# The mean nearest-neighbour distance and density of states near the Fermi level of crystals of space group Pmmm that contain silicon as calculated

For 14 crystals of space group Pmmm that contain silicon, the following table gives the mean nearest-neighbour distance and density of states near the Fermi level. These values come from calculations with PBEsol, carried out in VASP 6.6.1.

| crystal | mean nearest-neighbour distance (Å) | DOS within 0.2 eV of the Fermi level (states/eV per atom) |
|---|---|---|
| Co3Pd3Si2 | 2.523 | 0.946 |
| ZrNbNi2Si4 | 2.582 | 0.882 |
| TiNbV2Si4 | 2.494 | 0.669 |
| HfTaV2Si4 | 2.531 | 0.593 |
| Zr2HfMoSi4 | 2.644 | 0.584 |
| ZrNbMo2Si4 | 2.565 | 0.569 |
| ZrHfV2Si4 | 2.533 | 0.566 |
| NaLaSi4 | 2.605 | 0.526 |
| ZrHfNb2Si4 | 2.626 | 0.501 |
| Zr2HfNbSi4 | 2.668 | 0.494 |
| ZrHf2TiSi4 | 2.690 | 0.477 |
| HfNb3Si4 | 2.601 | 0.463 |
| Ta3NbSi4 | 2.580 | 0.410 |
| Pd3Pt3Si2 | 2.694 | 0.317 |

Co3Pd3Si2 stands out with a density of states near the Fermi level of 0.946 states/eV per atom, the highest in the table, while the density of states near the Fermi level of Pd3Pt3Si2, at 0.317 states/eV per atom, is the lowest. Crystals with a larger mean nearest-neighbour distance tend to have a lower density of states near the Fermi level, although this is a tendency rather than a strict rule. Compare Zr2HfMoSi4 with Ta3NbSi4: Zr2HfMoSi4 has the larger mean nearest-neighbour distance, 2.644 Å against 2.580 Å, while its density of states near the Fermi level of 0.584 states/eV per atom is higher than the 0.410 states/eV per atom of Ta3NbSi4. Although ZrNbNi2Si4 and Ta3NbSi4 hardly differ in mean nearest-neighbour distance (2.582 Å and 2.580 Å), they are clearly apart in density of states near the Fermi level, the values being 0.882 states/eV per atom for ZrNbNi2Si4 and 0.410 states/eV per atom for Ta3NbSi4.